Computed elastic constant C33, band gap, effective electron mass and elastic constant C11 for a set of crystals of space group R-3m

This table contains calculated elastic constant C33, band gap, effective electron mass and elastic constant C11 for 7 crystals of space group R-3m. Method: vdW-DF-cx. Code: SIESTA.

```
crystal	C33 (GPa)	band gap (eV)	electron mass (mₑ)	C11 (GPa)
ScInN2	347.3	1.90	0.7	375.0
Cd2I3Cl	21.1	1.90	0.4	45.5
MgZnSe2	132.0	0.59	0.2	126.1
Ba2CuO2F	43.1	2.30	0.9	78.5
K5ICl4	22.5	3.83	0.4	27.9
Cu3AgO2	121.2	0.65	0.8	112.6
CaZnTe2	86.1	0.52	0.2	79.0
```

Crystals with a higher elastic constant C11 tend to have a higher elastic constant C33. Counter to this, Cd2I3Cl combines a higher elastic constant C11 than K5ICl4 (45.5 GPa against 27.9 GPa) with a lower elastic constant C33 (21.1 GPa against 22.5 GPa). Of the crystals listed, ScInN2 has the highest elastic constant C11 (375.0 GPa) and K5ICl4 the lowest (27.9 GPa).